Density and band gap for a set of crystals that contain lithium

We used VASP 6.6.1 with PBEsol to calculate the density and band gap of 9 crystals that contain lithium. The table shows the values. The column for mean atomic mass is derived from the formula alone.

```
crystal	structure	density (g/cm³)	band gap (eV)	mean atomic mass (u)
LiGa2Cd	P2/m	6.17	0.000	64.7
LiYCu4	F-43m	6.64	0.000	58.3
Li2AuAsS4	P-42m	4.22	0.282	51.8
Na3LiNb4N8	R-3m	5.07	0.994	35.0
LiInFe4O8	F-43m	5.20	0.000	33.8
Li2PdC2	P-3m1	3.72	0.000	28.9
K3LiF4	Pm-3m	2.45	5.688	25.0
CaLiF3	cubic perovskite	3.42	6.533	20.8
Li7ZrO6	R3	2.90	0.000	16.8
```

At 6.64 g/cm³, the density of LiYCu4 is the highest in the set. The density of K3LiF4 is the lowest, at 2.45 g/cm³. The mean atomic mass and the density tend to rise together. For Li2AuAsS4 and LiInFe4O8 the order is not as expected. Li2AuAsS4 has a higher mean atomic mass (51.8 u against 33.8 u) and a lower density (4.22 g/cm³ against 5.20 g/cm³). The lower density of Li2AuAsS4 relative to LiInFe4O8 comes from the room its atoms take up. Its volume per atom is 20.384 Å³, compared with 10.791 Å³ for LiInFe4O8. This outweighs the higher mean atomic mass of Li2AuAsS4.